The following table holds change in volume per atom and density of states near the Fermi level of 18 point defects in crystals that contain copper, as computed with PBE in VASP 6.6.1.

| crystal | crystal structure | defect | change in volume (%) | DOS within 0.4 eV of the Fermi level (states/eV per atom) |
|---|---|---|---|---|
| SrCaCu2O4 | I4/mmm | 25% Au | 3.85 | 0.177 |
| SrCuO2 | Cmcm | 6.25% P | 2.22 | 0.239 |
| AlCu | P4/mmm | Ni-doped, cell of 32 atoms | −2.10 | 0.276 |
| CuAg11Sn4 | Pmm2 | 12.5% Ge | −0.99 | 0.294 |
| Cu2Sb | P4/nmm | 12.5% Sn | −0.20 | 0.308 |
| Al5Cu3 | Pmm2 | 5% Ga | 0.14 | 0.328 |
| CuAg2Sn | P2_1/m | 25% Pb, −1.2% biaxial strain in the (001) plane | 13.58 | 0.328 |
| LiCuPd2 | Heusler | In-doped, cell of 32 atoms | 1.23 | 0.350 |
| CuAuSn2 | P3m1 | 16.7% Li | −0.91 | 0.350 |
| CuSi2P3 | P3m1 | As-doped, cell of 24 atoms | 1.38 | 0.366 |
| Al2Cu | antifluorite | 25% Co | −1.31 | 0.386 |
| Cu2Pt | P-3m1 | Ni-doped, cell of 27 atoms | −1.50 | 0.424 |
| BaGa4Cu3 | P4/mmm | 16.7% Co | −1.76 | 0.515 |
| CuO | P4_2/mmc | 6.25% N | −0.42 | 0.552 |
| Hf2Cu | I4/mmm | Mn-doped, cell of 27 atoms | −1.48 | 0.676 |
| Cu4SnN4 | P-43m | C-doped, cell of 36 atoms | 0.09 | 0.719 |
| TiZnNiCu | P4mm | 25% Fe | −0.72 | 0.750 |
| AlCoCu | half-Heusler | Pb-doped, cell of 24 atoms | 3.33 | 1.119 |

In this table the density of states near the Fermi level and the change in volume per atom show no clear relation.